**Computed volume per atom, minimum direct gap and density for crystals that contain sulfur**

We calculated the volume per atom, minimum direct gap and density of 17 crystals that contain sulfur. The method was PBEsol. The calculations ran in VASP 6.6.1. The mean atomic mass is not a result of the calculations. It follows from the formula.

| crystal | volume per atom (Å³) | minimum direct gap (eV) | density (g/cm³) | mean atomic mass (u) |
|---|---|---|---|---|
| SrSO3 (P2_1/m) | 13.9 | 4.35 | 4.00 | 34 |
| Sb3AsS3 (R3m) | 27.7 | 1.82 | 4.59 | 77 |
| K2PdS2 (Immm) | 23.6 | 1.61 | 3.50 | 50 |
| Ga2S3 (Imm2) | 21.2 | 1.53 | 3.69 | 47 |
| Mg2PbSe2S (P-3m1) | 21.9 | 1.50 | 5.63 | 74 |
| Mg3Zn2S5 (Immm) | 16.8 | 1.27 | 3.61 | 36 |
| Zn3HgS4 (Pm) | 20.7 | 1.08 | 5.27 | 66 |
| ZnCdSeS (Pmc2_1) | 23.4 | 0.95 | 5.11 | 72 |
| NaNbSO2 (P4/mmm) | 15.2 | 0.91 | 3.93 | 36 |
| CdCuAgSiS4 (I-4) | 20.0 | 0.91 | 4.56 | 55 |
| TiCdSb2S6 (R3) | 22.2 | 0.89 | 4.46 | 60 |
| NaNbS3 (R3c) | 21.0 | 0.81 | 3.36 | 42 |
| Mg2Pb3SeS4 (R3m) | 22.9 | 0.67 | 6.37 | 88 |
| Na2HgSnSe3S (Cm) | 26.7 | 0.63 | 4.93 | 79 |
| SbAsTe2S (Cm) | 27.0 | 0.40 | 5.96 | 97 |
| GaInAg2S4 (I-42m) | 22.3 | 0.33 | 4.92 | 66 |
| Zn4Hg4Se3S5 (Cm) | 23.4 | 0.23 | 6.48 | 91 |

Crystals with a higher mean atomic mass mostly have a higher density as well. The tendency does not hold for K2PdS2 and SrSO3. The mean atomic mass of K2PdS2 is 50 u, that of SrSO3 is 34 u. The density of K2PdS2 is 3.50 g/cm³, that of SrSO3 is 4.00 g/cm³, so it is lower for K2PdS2. K2PdS2 has the heavier atoms. Still, it is the less dense of the two. Its atoms take up more room, 23.6 Å³ per atom against 13.9 Å³ for SrSO3. Density is mean atomic mass over volume per atom, so this explains the result. No crystal in the table has a density above that of Zn4Hg4Se3S5, which is 6.48 g/cm³. No crystal has one below that of NaNbS3, which is 3.36 g/cm³.